For this sheet I ran PBEsol calculations in Quantum ESPRESSO on 21 point defects in crystals that contain tungsten. The table gives the resulting change in volume per atom, density of states near the Fermi level and distance to the site's neighbours.

| crystal | crystal structure | defect | change in volume (%) | DOS within 0.4 eV of the Fermi level (states/eV per atom) | mean distance to neighbours (Å) |
|---|---|---|---|---|---|
| VW | Cmmm | 25% Ti | 2.1 | 1.0 | 2.6693 |
| Nb3W | Pmmm | 16.7% Ta, −0.8% biaxial strain in the (100) plane | -0.1 | 1.0 | 2.7955 |
| TiTaW2 | P-3m1 | 11.1% Hf | 0.9 | 1.0 | 2.9733 |
| CrWN2 | Pmm2 | 25% Nb, −1.6% biaxial strain in the (001) plane | 0.4 | 0.6 | 2.1310 |
| TaVWN3 | P-6 | 25% Nb | 0.0 | 0.6 | 2.1344 |
| WMo3N4 | P-6m2 | 25% S | 10.0 | 0.5 | 2.4776 |
| Ta2W3Mo2 | Fmm2 | 8.33% Nb | 0.4 | 0.5 | 2.7400 |
| WMo2 | CdI2 type | 16.7% Zr | 1.4 | 0.5 | 2.7610 |
| WMo3 | Immm | 16.7% Ta | 1.5 | 0.5 | 2.7391 |
| WMo | Cmmm | 12.5% Nb | 0.7 | 0.5 | 2.7376 |
| TaWMo | I4mm | 11.1% Nb | 0.7 | 0.5 | 2.9524 |
| Ti4WC5 | R-3m | 25% Ag | 3.4 | 0.4 | 2.2707 |
| TiWCS | P-6m2 | Br-doped, cell of 32 atoms | 1.8 | 0.4 | 2.7523 |
| TiWCN | P3m1 | 11.1% Zr | 1.3 | 0.4 | 2.2470 |
| TaWMo2P4 | Pmm2 | 25% B | -5.2 | 0.4 | 2.3539 |
| TiWSi4 | F222 | Zr-doped, cell of 36 atoms | 1.4 | 0.3 | 2.8398 |
| WMoN2 | P3m1 | 25% Ta | 1.0 | 0.3 | 2.1811 |
| Nb2W3C2N3 | P3m1 | P-doped, cell of 40 atoms | 2.0 | 0.3 | 2.3277 |
| Ir3WO8 | R-3 | 12.5% N | 0.0 | 0.3 | 1.9248 |
| WGe2SnO8 | Cmm2 | Ga-doped, cell of 24 atoms | 0.1 | 0.2 | 1.9951 |
| WSi2 | I4/mmm | Ga-doped, cell of 27 atoms | 0.6 | 0.2 | 2.6380 |

The change in volume per atom is largest for WMo3N4 with 25% S, with 10.0 %, and smallest for TaWMo2P4 with 25% B, with -5.2 %. No clear tendency links the distance to the site's neighbours to the change in volume per atom among these crystals. The mean change in volume per atom is -0.6 % among the 5 crystals that contain tantalum and 1.7 % among the others.